### Volume per atom, Young's modulus and band gap across crystals that contain magnesium

Here you will find 9 crystals that contain magnesium, each with its volume per atom, Young's modulus and band gap as calculated in SIESTA at the revPBE+D3 level.

```
crystal     structure  volume per atom (Å³)  Young's modulus (GPa)  band gap (eV)
MgF2             Pbcn                11.358                 111.34           7.05
MgCl2            R-3m                22.517                  38.31           5.61
MgZn2Te2Se       P3m1                28.471                  40.30           0.83
MgCd2Te2Se       P3m1                32.036                  27.58           0.73
MgHg2Te2Se       P3m1                32.312                  25.61           0.00
MgSiN2          I-42d                10.722                 251.61           3.57
MgI2             R-3m                34.798                  35.08           3.41
MgSiAs2         I-42d                23.526                  67.81           1.29
MgBr2            R-3m                26.934                  40.98           4.61
```

A higher Young's modulus tends to come with a smaller volume per atom in this table. MgBr2 and MgCl2 go against this: MgBr2 has a Young's modulus of 40.98 GPa and MgCl2 one of 38.31 GPa, but the volume per atom is 26.934 Å³ for MgBr2 and 22.517 Å³ for MgCl2, so that of MgBr2 is larger. Keep in mind that these calculations say nothing about whether each crystal can be made. Some are known only from calculations.